# Maximum atomic spin moment and maximum gap near the Fermi level calculated for lithium interstitials

The 6 lithium interstitials in the table below were treated with HSE06 in VASP, and their calculated maximum atomic spin moment and maximum gap near the Fermi level are listed. All calculations were carried out on structures relaxed beforehand with r2SCAN.

```
crystal   crystal structure                             defect  max. spin moment of an atom (μB)  max. gap near the Fermi level (eV)
LaYH6O6                 P-6  Li interstitial, cell of 29 atoms                             0.052                                 3.8
YClO                 P4/nmm  Li interstitial, cell of 25 atoms                             0.102                                 5.2
YScTa2O8                 P2  Li interstitial, cell of 25 atoms                             0.202                                 5.3
CO2                P4_12_12  Li interstitial, cell of 25 atoms                             0.269                                 3.7
Mg6NiO8               Fm-3m  Li interstitial, cell of 61 atoms                             0.871                                 2.2
MnNiHO3              Cmc2_1  Li interstitial, cell of 25 atoms                             4.437                                 1.4
```

The maximum gap near the Fermi level broadly decreases as the maximum atomic spin moment increases across the table. This tendency is not without exceptions. The Li interstitial in YScTa2O8 has a larger maximum atomic spin moment than the Li interstitial in LaYH6O6 (0.202 μB against 0.052 μB), yet its maximum gap near the Fermi level is larger (5.3 eV against 3.8 eV). Crystals that contain yttrium, of which there are 3, show a mean maximum gap near the Fermi level of 4.8 eV, against 2.4 eV for the rest of the table. The Li interstitial in YScTa2O8 shows the largest maximum gap near the Fermi level (5.3 eV) and the Li interstitial in MnNiHO3 the smallest (1.4 eV).